Calculated with r2SCAN in GPAW 26.7.0, the formation energy and minimum direct gap of 12 crystals that contain potassium are collected in the table below. Mean atomic mass in the table comes from the chemical formula, not from the calculations.

| crystal | structure | formation energy (eV/atom) | minimum direct gap (eV) | mean atomic mass (u) |
|---|---|---|---|---|
| KH2N | P4_2/ncm | -0.4072 | 3.1 | 13.8 |
| KHF2 | I4/mcm | -2.4221 | 8.1 | 19.5 |
| K5LiS3 | P-62m | -1.1758 | 2.1 | 33.2 |
| K3P | P6_3/mmc | -0.3534 | 0.7 | 37.1 |
| K2PtF4 | P4/mmm | -2.3169 | 2.2 | 49.9 |
| CsKF2 | P4/mmm | -2.8222 | 5.9 | 52.5 |
| RbKInAgCl6 | F-43m | -1.6154 | 1.5 | 56.0 |
| KAlTeS | Pmm2 | -1.0307 | 0.8 | 56.4 |
| RbK2BiCl6 | Fm-3m | -1.7294 | 4.4 | 58.5 |
| K2GeSnBr6 | Pm | -1.3520 | 3.1 | 74.9 |
| K2PbBr6 | P4/mnc | -1.3608 | 1.0 | 85.0 |
| K2SnI4BrCl | I4mm | -1.2767 | 0.8 | 91.1 |

As a general tendency, a larger minimum direct gap goes with a lower formation energy in this table. Compare KH2N with K2PbBr6. The minimum direct gap of KH2N is larger (3.1 eV against 1.0 eV), yet its formation energy (-0.4072 eV/atom) is higher than that of K2PbBr6 (-1.3608 eV/atom).

The highest formation energy in the table belongs to K3P (-0.3534 eV/atom), the lowest to CsKF2 (-2.8222 eV/atom). Mean formation energy: -2.5204 eV/atom for the 3 crystals that contain fluorine, -1.1446 eV/atom for all others.